Calculated surface energy and band gap across films with (11-20) faces

Quantum ESPRESSO was used to compute the surface energy and band gap of 10 films with (11-20) faces with PBEsol. The table collects the results.

| crystal | crystal structure | film | surface energy (J/m²) | band gap (eV) |
|---|---|---|---|---|
| LiPd(11-20) | WC type | 6.9 Å | 1.349 | 0.000 |
| TiS(11-20) | WC type | 8.1 Å | 1.985 | 0.000 |
| NiMoP2(11-20) | P6_3/mmc | 5.0 Å | 2.132 | 0.000 |
| HfTaSi2(11-20) | R-3m | 3.7 Å | 1.976 | 0.000 |
| CdGeN2(11-20) | P3m1 | 4.9 Å | 0.929 | 0.249 |
| Al2Ga3P5(11-20) | R3m | 7.7 Å | 0.918 | 1.160 |
| Sn2SeS(11-20) | R-3m | 4.1 Å | 0.213 | 1.236 |
| YHSe(11-20) | P-6m2 | 7.6 Å | 1.180 | 1.653 |
| Al3As2P(11-20) | P3m1 | 4.0 Å | 0.703 | 1.952 |
| ScAlMgO4(11-20) | R3m | 6.5 Å | 1.283 | 3.703 |

- The surface energy ranges from 0.213 J/m² for Sn2SeS(11-20) up to 2.132 J/m² for NiMoP2(11-20).
- As a rule, the surface energy goes down as the band gap goes up. It is a tendency, not a law.
- Not every crystal fits. ScAlMgO4(11-20) has a larger band gap than Al2Ga3P5(11-20), 3.703 eV against 1.160 eV. Yet its surface energy is higher, 1.283 J/m² against 0.918 J/m².